Films with (11-20) faces, computed electron affinity, ionisation energy and band gap

Calculations with PW91 in SIESTA were carried out for 17 films with (11-20) faces. The table gives the resulting electron affinity, ionisation energy and band gap. Prior to these calculations, all structures had been relaxed using PBEsol.

```
crystal             crystal structure             film  electron affinity (eV)  ionisation energy (eV)  band gap (eV)
Sc2O3(11-20)                      R3m            5.1 Å                   1.907                    5.51           3.61
Si(11-20)                    P6_3/mmc  9.6 Å, H-capped                   3.463                    4.84           1.38
K4ZnAsP(11-20)                    R3m            8.5 Å                   2.005                    2.38           0.37
B2PN(11-20)                       R3m            7.2 Å                   4.750                    4.94           0.19
AlInSe3(11-20)                    R3c            6.6 Å                   4.872                    5.61           0.74
AlInP2(11-20)                     R3m            6.0 Å                   4.792                    5.37           0.58
ScZnInO4(11-20)                   R3m            3.4 Å                   3.400                    5.92           2.52
In2SbP(11-20)                    P3m1            4.4 Å                   3.507                    5.15           1.64
Cd5SeS4(11-20)                    R3m            6.2 Å                   3.784                    5.72           1.94
HgCdSe2(11-20)                   P3m1            8.7 Å                   4.207                    5.58           1.37
Ga2AsN(11-20)                    P3m1            7.1 Å                   4.251                    4.93           0.67
Cd4HgTe5(11-20)                   R3m            6.9 Å                   3.521                    5.09           1.57
AlBN2(11-20)                      R3m            5.7 Å                   2.630                    5.34           2.71
VGaC2(11-20)                   P6_3mc            8.3 Å                   3.948                    4.34           0.39
Al2PN(11-20)                     P3m1            3.5 Å                   3.039                    5.66           2.62
CdGeN2(11-20)                    P3m1            6.6 Å                   4.806                    5.07           0.26
Mg2Zn3Se2S3(11-20)                R3m            7.9 Å                   3.155                    6.07           2.91
```

- The highest ionisation energy in the table belongs to Mg2Zn3Se2S3(11-20), at 6.07 eV. The lowest belongs to K4ZnAsP(11-20), at 2.38 eV.
- A higher ionisation energy generally goes together with a larger band gap in this table.
- Comparing AlInSe3(11-20) with In2SbP(11-20) gives a counterexample. The ionisation energy is higher for AlInSe3(11-20) (5.61 eV against 5.15 eV), while the band gap is smaller (0.74 eV against 1.64 eV).
- Likewise, AlInP2(11-20) does not follow the tendency when set beside Si(11-20). Its ionisation energy is higher (5.37 eV against 4.84 eV for Si(11-20)), and yet its band gap (0.58 eV) is smaller than that of Si(11-20) (1.38 eV).